# Values of surface energy and mean nearest-neighbour distance for films with (001) faces

Values of surface energy and mean nearest-neighbour distance are given for 11 films with (001) faces. They were obtained from EAM calculations run in LAMMPS 22 Jul 2025.

| crystal | crystal structure | film | surface energy (J/m²) | mean nearest-neighbour distance (Å) |
|---|---|---|---|---|
| W2Mo(001) | Fmmm | 13.4 Å | 2.7 | 2.72 |
| Co(001) | fcc | 15.8 Å | 2.5 | 2.48 |
| Fe(001) | bcc | 17.0 Å | 2.5 | 2.49 |
| Pt2Mo(001) | Immm | 4.1 Å | 2.4 | 2.60 |
| Nb(001) | bcc | 9.8 Å | 2.4 | 2.76 |
| Pt(001) | fcc | 17.6 Å | 1.7 | 2.73 |
| AuPd2(001) | Cmcm | 9.9 Å | 1.4 | 2.74 |
| Au2Pd(001) | I4/mmm | 12.1 Å | 1.1 | 2.78 |
| AuPt3(001) | C2/c | 9.1 Å | 1.1 | 2.76 |
| Mg2Ag5(001) | C2/m | 6.6 Å | 0.9 | 2.78 |
| Au(001) | bcc | 11.6 Å | 0.7 | 2.81 |

A larger mean nearest-neighbour distance mostly goes with a lower surface energy in these crystals. The trend does not hold for W2Mo(001) relative to Co(001): mean nearest-neighbour distance 2.72 Å against 2.48 Å, surface energy 2.7 J/m² against 2.5 J/m². The crystal with the larger mean nearest-neighbour distance thus has the higher surface energy. Although W2Mo(001) and Pt(001) nearly agree in mean nearest-neighbour distance, at 2.72 Å and 2.73 Å, their values of surface energy are distinct: 2.7 J/m² and 1.7 J/m².